I calculated the minimum direct gap and volume per atom of 11 crystals of two elements with rev-vdW-DF2 in VASP. The results are in the table. Unlike the other columns, the mean atomic mass follows directly from the formula.

| crystal | structure | mean atomic mass (u) | minimum direct gap (eV) | volume per atom (Å³) |
|---|---|---|---|---|
| ClF3 | Cmc2_1 | 23 | 2.7 | 14.6 |
| RuSe2 | Pa-3 | 86 | 0.5 | 17.8 |
| SnC | P-6m2 | 65 | 0.9 | 18.9 |
| GeH4 | P2_12_12_1 | 15 | 5.6 | 13.5 |
| TlI | P6_3/mmc | 166 | 2.7 | 53.0 |
| MoO3 | P2_1/c | 36 | 1.6 | 13.1 |
| OsO4 | C2/c | 51 | 3.1 | 15.8 |
| InBr | Cmcm | 97 | 1.3 | 32.2 |
| Tl4O3 | P2_1/m | 124 | 0.9 | 19.9 |
| GeS | P3m1 | 52 | 1.4 | 23.4 |
| ZnI2 | R-3m | 106 | 1.7 | 32.1 |

Crystals with a larger volume per atom mostly have a higher mean atomic mass as well, though not without exceptions. InBr and Tl4O3 go against this. The volume per atom of InBr is larger (32.2 Å³ against 19.9 Å³), but its mean atomic mass is lower (97 u against 124 u). The volume per atom ranges from 13.1 Å³ for MoO3 to 53.0 Å³ for TlI.